### Point defects in crystals that contain carbon: gap between filled and empty levels and defect formation energy

Here we turn to 10 point defects in crystals that contain carbon. Their gap between filled and empty levels and defect formation energy, as calculated with PBEsol in ABINIT, are listed in the table that follows.

| crystal | crystal structure | defect | gap between filled and empty levels (eV) | defect formation energy (eV) |
|---|---|---|---|---|
| TiSiC2 | P3m1 | Ti-on-Si antisite (site 2 of 2), −1.5% biaxial strain in the (0001) plane, cell of 32 atoms | 1.01 | 0.68 |
| SnC | P6_3mc | C vacancy (site 1 of 2), cell of 31 atoms | 0.00 | 1.88 |
| ZrSiC2 | P3m1 | Si-on-Zr antisite (site 3 of 3), cell of 36 atoms | 0.28 | 0.03 |
| SiC | P6_3mc | C vacancy (site 1 of 2), cell of 31 atoms | 0.05 | 4.04 |
| Si2SnC3 | P3m1 | C-on-Si antisite (site 2 of 2), cell of 54 atoms | 0.62 | 4.64 |
| Si2CO6 | C2 | H interstitial, cell of 37 atoms | 1.66 | 1.90 |
| Si3PbC4 | Pmm2 | C vacancy (next to 2 Si), cell of 31 atoms | 0.00 | 0.73 |
| Ga2CS | R3m | Ga interstitial, cell of 29 atoms | 0.00 | 3.77 |
| Si8Ge3C5 | P-4 | Si vacancy (4-fold site), cell of 31 atoms | 0.00 | 2.47 |
| Si4SnC5 | I-4 | Si vacancy, cell of 29 atoms | 0.03 | 8.12 |

In the table, the Si vacancy in Si4SnC5 has the highest defect formation energy and the Si-on-Zr antisite in ZrSiC2 the lowest, with values of 8.12 eV and 0.03 eV respectively. For these crystals, knowing the defect formation energy tells us little about the gap between filled and empty levels, since the two are not clearly related here. The crystals the C vacancy in SnC and the H interstitial in Si2CO6 have nearly the same defect formation energy, 1.88 eV and 1.90 eV, yet their gap between filled and empty levels differs clearly, at 0.00 eV for the C vacancy in SnC and 1.66 eV for the H interstitial in Si2CO6. Splitting the table into the 3 crystals that contain tin and those that do not, we find mean values of the defect formation energy of 4.88 eV and 1.95 eV respectively.